Each row of the table is one of 10 crystals of two elements. The volume per atom and minimum optical phonon frequency are given for each. The calculations used PET-MAD-S 1.6+D3(BJ) and were run in UPET.

```
crystal     structure  volume per atom (Å³)  min. optical phonon at Γ (cm⁻¹)
AuCl         wurtzite                21.477                              -75
FeSi            P2_13                10.546                              211
K2S      antifluorite                32.744                              130
PbO            P4/nmm                20.746                               85
ZnSe           P4/nmm                22.118                               88
CdTe         wurtzite                34.551                               28
PbS2         P4_2/nmc                26.410                               39
CuCl           P4/nmm                18.597                               20
K2Te     antifluorite                43.925                              113
RuSi            P2_13                12.848                              135
```

In this set, FeSi has the highest minimum optical phonon frequency: 211 cm⁻¹. AuCl lies at the other end, with -75 cm⁻¹. Now compare minimum optical phonon frequency and volume per atom. In this table there is no clear relation between them.

Read the minus signs in this table with care. Each negative phonon frequency marks an imaginary frequency. So the structure, in this form, is not stable.